# Crystals of space group Cm that contain nitrogen: density and band gap from calculation

This table reports the density and band gap of 9 crystals of space group Cm that contain nitrogen, calculated with PBEsol using VASP. The column of mean atomic masses is derived from the formulas rather than computed.

| crystal | density (g/cm³) | mean atomic mass (u) | band gap (eV) |
|---|---|---|---|
| GaInH6N2F6 | 3.5 | 21 | 4.777 |
| LuY3Si6N8O6 | 4.9 | 34 | 2.671 |
| Y3Al3In2N8 | 6.1 | 43 | 1.165 |
| Y3Al2InN6 | 5.0 | 43 | 1.369 |
| In3B3AsN5 | 5.6 | 43 | 0.000 |
| Hf2SiGe3N8 | 7.8 | 51 | 1.242 |
| Hf3Ti3N4O6 | 6.9 | 52 | 1.907 |
| HfNbN2 | 11.4 | 75 | 0.000 |
| HfWN2 | 15.1 | 98 | 0.000 |

In most cases, a larger band gap goes together with a lower density. Compared with In3B3AsN5, Hf2SiGe3N8 has a larger band gap (1.242 eV vs. 0.000 eV) and still a higher density (7.8 g/cm³ vs. 5.6 g/cm³), contrary to the trend.